## Crystals that contain niobium: calculated density, mean nearest-neighbour distance and formation energy

The table below lists the density, mean nearest-neighbour distance and formation energy of 15 crystals that contain niobium, calculated with PBE in ABINIT.

```
crystal                    density (g/cm³)  mean nearest-neighbour distance (Å)  formation energy (eV/atom)
NbW (CsCl type)                       13.5                                 2.81                      -0.040
TaNbMo (P3m1)                         11.8                                 2.78                      -0.080
Nb3Sb (Pm-3n)                          8.9                                 2.73                      -0.287
TiNbSi2 (Cmmm)                         5.3                                 2.58                      -0.426
NbC (NiAs type)                        7.7                                 2.24                      -0.512
TaNbC2 (P4/mmm)                       11.0                                 2.23                      -0.639
Nb2BAs (P6_3/mmc)                      7.5                                 2.39                      -0.723
TaNbN2 (P4/mmm)                       11.6                                 2.21                      -0.925
Hf3NbB8 (P6/mmm)                      10.1                                 2.03                      -0.948
Hf2NbC2N (P3m1)                       11.3                                 2.26                      -1.085
Zr2NbCN2 (P3m1)                        7.3                                 2.26                      -1.319
CsNbO3 (cubic perovskite)              6.4                                 2.24                      -2.228
KNbO3 (P4mm)                           4.5                                 2.10                      -2.514
Na2TaNbO6 (P4mm)                       5.5                                 2.06                      -2.550
NbAlO4 (Cmmm)                          4.8                                 1.96                      -2.730
```

In terms of mean nearest-neighbour distance, the extremes are NbW (2.81 Å) and NbAlO4 (1.96 Å). There is a broad tendency for a higher formation energy to go with a larger mean nearest-neighbour distance. Compare TaNbC2 with Hf2NbC2N: the former has the higher formation energy, at -0.639 eV/atom against -1.085 eV/atom, but its mean nearest-neighbour distance of 2.23 Å is smaller than the 2.26 Å of Hf2NbC2N. TaNbN2 and Zr2NbCN2 provide a further counter-example. The formation energy is higher for TaNbN2 than for Zr2NbCN2, at -0.925 eV/atom and -1.319 eV/atom respectively, whereas the mean nearest-neighbour distance of TaNbN2 (2.21 Å) is smaller than that of Zr2NbCN2 (2.26 Å).